Crystals of three elements: formation energy and volume per atom

The table below holds 16 crystals of three elements. Its columns give the formation energy and volume per atom. The values come from calculations with PBE in VASP. Unlike the other columns, the mean atomic mass is not computed. It is taken from the formula.

| crystal | formation energy (eV/atom) | volume per atom (Å³) | mean atomic mass (u) |
|---|---|---|---|
| KNbO3 (P4mm) | -2.56 | 13.4 | 36 |
| Sr11Co2Si10 (C2/m) | -0.34 | 26.5 | 59 |
| Mn2CdTe3 (P-6m2) | -0.17 | 25.5 | 101 |
| Ge4Se3S (Pmmm) | -0.20 | 22.1 | 70 |
| Y3Al2Co6 (Im-3m) | -0.33 | 16.0 | 61 |
| Pr5Ga3Fe2 (Cmcm) | -0.27 | 24.8 | 103 |
| GaInSb2 (R3m) | -0.12 | 33.3 | 107 |
| TbCrB2 (Imma) | -0.16 | 13.4 | 58 |
| Ti3Cu4W (I4mm) | -0.02 | 14.3 | 73 |
| VSi6C7 (R3m) | -0.09 | 10.7 | 22 |
| ZnPd3O4 (Pm-3n) | -0.57 | 11.9 | 56 |
| ZrHfSe4 (R-3m) | -1.01 | 22.3 | 98 |
| PrNi10Ge2 (P4/nmm) | -0.28 | 12.8 | 67 |
| Al2In3As5 (Imm2) | -0.33 | 27.0 | 77 |
| LiInBr2 (P4/mmm) | -0.99 | 27.0 | 70 |
| TaW3O8 (Cmmm) | -2.03 | 11.5 | 72 |

Compare the formation energy with the mean atomic mass. No clear pattern connects the two in this table. Consider the 3 crystals that contain oxygen. Their formation energy averages -1.72 eV/atom. For all other crystals, the average is -0.33 eV/atom.